The table below lists the electron affinity, ionisation energy and band gap of 6 films that contain aluminium, which I calculated with PBEsol in CP2K. Before these calculations, all structures had been relaxed with LDA.

```json
[
  {"crystal": "Al3As2P(100)", "crystal structure": "I-4m2", "film": "5.9 Å", "electron affinity (eV)": 5.310, "ionisation energy (eV)": 5.5, "band gap (eV)": 0.2},
  {"crystal": "Al2Ga2As3P(11-20)", "crystal structure": "R3m", "film": "9.8 Å", "electron affinity (eV)": 4.416, "ionisation energy (eV)": 5.1, "band gap (eV)": 0.7},
  {"crystal": "AlGa4P5(11-20)", "crystal structure": "R3m", "film": "7.6 Å", "electron affinity (eV)": 4.386, "ionisation energy (eV)": 5.5, "band gap (eV)": 1.1},
  {"crystal": "Al3GaAsP3(11-20)", "crystal structure": "R3m", "film": "7.8 Å", "electron affinity (eV)": 4.354, "ionisation energy (eV)": 5.5, "band gap (eV)": 1.2},
  {"crystal": "Al3Sb2As(010)", "crystal structure": "Imm2", "film": "12.7 Å", "electron affinity (eV)": 4.285, "ionisation energy (eV)": 4.8, "band gap (eV)": 0.5},
  {"crystal": "YScAlN3(11-20)", "crystal structure": "P3m1", "film": "9.5 Å", "electron affinity (eV)": 2.308, "ionisation energy (eV)": 3.2, "band gap (eV)": 0.9}
]
```

Of all entries, Al3As2P(100) shows the largest electron affinity (5.310 eV), while YScAlN3(11-20) shows the smallest electron affinity (2.308 eV). The data show a positive link between ionisation energy and electron affinity, although some crystals may not follow it. I find that Al3GaAsP3(11-20) and Al2Ga2As3P(11-20) break the tendency. Al3GaAsP3(11-20) has the higher ionisation energy (5.5 eV to 5.1 eV), while its electron affinity, 4.354 eV, is smaller than that of Al2Ga2As3P(11-20), 4.416 eV.